**Table of mean nearest-neighbour distance and elastic constant C11 for crystals that contain barium**

This table lists the mean nearest-neighbour distance and elastic constant C11 of 9 crystals that contain barium, which I calculated with SevenNet-l3i5 in SevenNet.

<table>
<tr><th>crystal</th><th>mean nearest-neighbour distance (Å)</th><th>C11 (GPa)</th></tr>
<tr><td>BaFe2AsP (I4mm)</td><td>2.4629</td><td>155</td></tr>
<tr><td>Ba2CoNiTe4 (P4mm)</td><td>2.7942</td><td>63</td></tr>
<tr><td>BaTiO3 (cubic perovskite)</td><td>2.1845</td><td>273</td></tr>
<tr><td>Ba2CoNiSe4 (P4mm)</td><td>2.6361</td><td>79</td></tr>
<tr><td>Ba2TaAlO6 (P4/mmm)</td><td>2.1543</td><td>291</td></tr>
<tr><td>Ba2RuPbO6 (P4/mmm)</td><td>2.2242</td><td>224</td></tr>
<tr><td>BaCuSnSe4 (I4mm)</td><td>2.7595</td><td>64</td></tr>
<tr><td>Ba2HfMnO6 (P4/mmm)</td><td>2.1873</td><td>290</td></tr>
<tr><td>Ba3Zr2HfO9 (P-3m1)</td><td>2.2875</td><td>270</td></tr>
</table>

Crystals with a larger mean nearest-neighbour distance mostly have a lower elastic constant C11. This does not hold for Ba2HfMnO6 and BaTiO3: Ba2HfMnO6 has the larger mean nearest-neighbour distance of the two, 2.1873 Å against 2.1845 Å, and still the higher elastic constant C11, 290 GPa against 273 GPa. The elastic constant C11 is highest for Ba2TaAlO6, at 291 GPa, and lowest for Ba2CoNiTe4, at 63 GPa.